## Calculated minimum direct gaps for crystals of two elements

Here are 12 crystals of two elements with their minimum direct gaps. The values were calculated with PBE, using SIESTA. Before these calculations, the structures were relaxed with PBEsol, which is a different method from the one used for the values here. I should add that the mean atomic mass was not calculated in the runs. You get it from the formula alone.

```
crystal  structure  minimum direct gap (eV)  mean atomic mass (u)
CO2             C2                      7.6                    15
SiO2            C2                      6.1                    20
MgO      rock salt                      4.6                    20
ZrO2      P4_2/nmc                      4.1                    41
GeO2            C2                      3.7                    35
AlCl2         Pnna                      3.5                    33
Nb2O5         Pmmn                      2.8                    38
WO3      ReO3 type                      1.6                    58
HfS2        P2_1/c                      1.1                    81
SnO2          Pbcn                      1.1                    50
SiGe          R-3m                      0.6                    50
OsGe         P2_13                      0.4                   131
```

The minimum direct gap is largest for CO2 (7.6 eV) and smallest for OsGe (0.4 eV). As a rough guide, the crystals whose minimum direct gap is larger are mostly the ones whose mean atomic mass is lower.

Compare ZrO2 with AlCl2: the minimum direct gap is 4.1 eV for ZrO2 and 3.5 eV for AlCl2, so ZrO2 has the larger minimum direct gap. Even so, its mean atomic mass of 41 u is higher than the 33 u of AlCl2. Take CO2 7.6 eV, SiO2 6.1 eV, GeO2 3.7 eV. Only one element is replaced each time, by the next one down the same group, and the minimum direct gap goes down at each step. Among the 8 crystals that contain oxygen, the minimum direct gap averages 3.9 eV, while the other crystals average 1.4 eV.